Crystals of two elements, with calculated maximum zone-centre phonon frequency without LO shift and mean nearest-neighbour distance

This entry gives maximum zone-centre phonon frequency without LO shift and mean nearest-neighbour distance for 13 crystals of two elements. The values come from WC calculations in SIESTA.

| crystal | max. phonon at Γ, no LO shift (cm⁻¹) | mean nearest-neighbour distance (Å) |
|---|---|---|
| SrSi2 (P4_332) | 424.59 | 2.6724 |
| YAl2 (cubic Laves) | 407.37 | 2.9199 |
| Sn3N4 (P6_3/m) | 758.68 | 2.0501 |
| SnPb3 (C2/m) | 98.90 | 3.3913 |
| Ca2Si (Pnma) | 264.34 | 3.0102 |
| KPb3 (R-3m) | 140.55 | 3.3908 |
| SnSe (rock salt) | 44.63 | 2.9993 |
| CoSi (P2_13) | 441.12 | 2.3073 |
| SnS (rock salt) | 78.05 | 2.8898 |
| CsCl (rock salt) | 115.07 | 3.4448 |
| SrS (rock salt) | 193.06 | 2.9917 |
| SiSn (Pmma) | 409.52 | 2.5256 |
| KCl (rock salt) | 145.27 | 3.1189 |

For maximum zone-centre phonon frequency without LO shift, the top value is 758.68 cm⁻¹, for Sn3N4. The bottom value is 44.63 cm⁻¹, for SnSe. There is a tendency here. Crystals with a larger mean nearest-neighbour distance usually have a lower maximum zone-centre phonon frequency without LO shift. An example that breaks the trend is Ca2Si, whose mean nearest-neighbour distance of 3.0102 Å is larger than the 2.8898 Å of SnS, but whose maximum zone-centre phonon frequency without LO shift of 264.34 cm⁻¹ is higher than the 78.05 cm⁻¹ of SnS. Compare YAl2 with SnS. Mean nearest-neighbour distance: 2.9199 Å and 2.8898 Å, nearly the same. Maximum zone-centre phonon frequency without LO shift: 407.37 cm⁻¹ and 78.05 cm⁻¹, clearly different.